## Aluminium vacancies: defect formation energy, outward shift of the neighbours and maximum shift of a host atom

For 18 aluminium vacancies, we calculated defect formation energy, outward shift of the neighbours and maximum shift of a host atom with SevenNet-l3i5 in SevenNet. The results are in the table.

| crystal | crystal structure | defect | defect formation energy (eV) | mean outward shift of neighbours (Å) | max. shift of a host atom (Å) |
|---|---|---|---|---|---|
| AlIn3O6 | R3 | Al vacancy, cell of 39 atoms | 11.7 | 0.218 | 0.23 |
| Al7Cu | P2/m | Al vacancy (site 1 of 5), cell of 31 atoms | 0.4 | -0.041 | 0.43 |
| ScAlO3 | R32 | Al vacancy, cell of 39 atoms | 10.4 | 0.257 | 0.31 |
| Sc2Al2InN5 | Cm | Al vacancy (6-fold site), cell of 29 atoms | 5.3 | 0.249 | 0.63 |
| Al3SbAs2 | I-4m2 | Al vacancy (next to 4 As), cell of 53 atoms | 1.8 | -0.165 | 0.17 |
| GaAl3N4 | P3m1 | Al vacancy (site 1 of 3), +3% biaxial strain in the (0001) plane, cell of 31 atoms | 8.9 | 0.276 | 0.29 |
| AlF3 | R-3c | Al vacancy, cell of 31 atoms | 17.4 | 0.074 | 0.13 |
| Al2In2As3P | R3m | Al vacancy (next to 1 As and 3 P), cell of 31 atoms | 2.8 | -0.525 | 2.09 |
| Al2S3 | R-3c | Al vacancy, cell of 29 atoms | 2.3 | 0.035 | 0.20 |
| Hf2Al3 | Fdd2 | Al vacancy (11-fold site), cell of 29 atoms | 1.0 | -0.058 | 0.38 |
| Al3InN4 | Pm-3m | Al vacancy, cell of 31 atoms | 4.7 | 0.210 | 0.23 |
| Ti6AlSiC4 | P-6m2 | Al vacancy, cell of 47 atoms | 2.5 | 0.003 | 0.05 |
| Al4InSb5 | R3m | Al vacancy (site 4 of 4), cell of 29 atoms | 1.4 | -0.504 | 1.68 |
| AlMo3 | Pm-3n | Al vacancy, cell of 31 atoms | 2.4 | -0.062 | 0.06 |
| AlAs | zinc blende | Al vacancy, cell of 53 atoms | 1.2 | -0.204 | 0.20 |
| Al2Ru | I4/mmm | Al vacancy, cell of 26 atoms | 1.6 | -0.058 | 0.80 |
| BaAl5O9 | P6_3/mmc | Al vacancy (4-fold site), cell of 29 atoms | 11.9 | 0.201 | 0.27 |
| Ta2Al5Ag | P4/mmm | Al vacancy (next to 8 Al and 4 Ta), cell of 31 atoms | 2.0 | -0.043 | 0.20 |

Sorted by defect formation energy, the crystals show no clear pattern in maximum shift of a host atom. The energies refer to neutral defects. Atoms added or removed come from or go to the pure elements.